### Density and volume per atom for a set of crystals of three elements

We calculated the density and volume per atom of 9 crystals of three elements with PBE in VASP and give the results in the table. The mean atomic mass is read off the formula, so it does not depend on the calculations.

```
crystal           density (g/cm³)  mean atomic mass (u)  volume per atom (Å³)
La4S3N2 (Pnnm)              5.225                  75.5                 24.00
LuAlO3 (I4/mcm)             8.329                  50.0                  9.97
Mn3Fe5Pt2 (R-3m)           11.048                  83.4                 12.54
SrZn2N2 (P-3m1)             5.897                  49.3                 13.88
Ag3BS3 (R-3c)               4.899                  61.5                 20.85
TlHF2 (P4/mmm)              5.355                  60.8                 18.87
Pb2TeSe (P-4m2)             5.738                 155.2                 44.92
HfSiO4 (P2_1/c)             7.354                  45.1                 10.18
Ba2In2O5 (Ima2)             6.077                  64.9                 17.74
```

- The volume per atom ranges from 9.97 Å³ for LuAlO3 up to 44.92 Å³ for Pb2TeSe.
- As a tendency, the crystals with the larger volumes per atom are those with the lower densities, with some exceptions.
- Pb2TeSe and Ag3BS3 go the other way. Although the volume per atom of Pb2TeSe is larger (44.92 Å³ versus 20.85 Å³), its density of 5.738 g/cm³ is higher than the 4.899 g/cm³ found for Ag3BS3.
- Why is Pb2TeSe denser than Ag3BS3 when each of its atoms takes up more room? Its mean atomic mass is 155.2 u, compared with 61.5 u for Ag3BS3. Since density is mean atomic mass over volume per atom, this difference in mass decides the matter.
- The mean volume per atom is 12.63 Å³ for the 3 crystals that contain oxygen and 22.51 Å³ for those that do not.